# Results for films with (100) faces: surface energy and mean nearest-neighbour distance

Listed here are surface energy and mean nearest-neighbour distance for 15 films with (100) faces. They were obtained from calculations with GPAW at the PBE level.

```
crystal        crystal structure    film  surface energy (J/m²)  mean nearest-neighbour distance (Å)
TiSiGe(100)                 Fdd2   6.2 Å                  1.778                               2.5295
NbSiAs(100)               P4/nmm   3.5 Å                  1.754                               2.5226
Co3PdGe4(100)               C2/m  17.3 Å                  1.731                               2.4110
HfSiSe(100)               P4/nmm   8.9 Å                  1.722                               2.6248
TiSi(100)                   Cmmm   9.1 Å                  1.598                               2.6337
Co2SiGe(100)                P2_1  13.6 Å                  1.442                               2.3413
RuTe2(100)                  Pnnm   5.3 Å                  1.340                               2.5490
NbAsP(100)                  C2/m   4.0 Å                  1.331                               2.5393
SiO2(100)                 rutile   8.5 Å                  0.955                               1.7517
YTaO4(100)                 I-4m2   6.0 Å                  0.841                               1.9825
BaAl4(100)                I4/mmm  13.7 Å                  0.766                               2.8585
PdPtGe2(100)              Pmn2_1   3.7 Å                  0.765                               2.5492
LiCu2P2(100)              I4/mmm   3.9 Å                  0.655                               2.2769
RbAlF4(100)               P4/mbm   5.2 Å                  0.334                               1.9614
SrI2(100)                   Pnma  12.6 Å                  0.065                               3.3411
```

SrI2(100) has the largest mean nearest-neighbour distance in this set (3.3411 Å). The smallest value is that of SiO2(100) (1.7517 Å). The mean nearest-neighbour distance and the surface energy show no consistent trend with respect to each other here.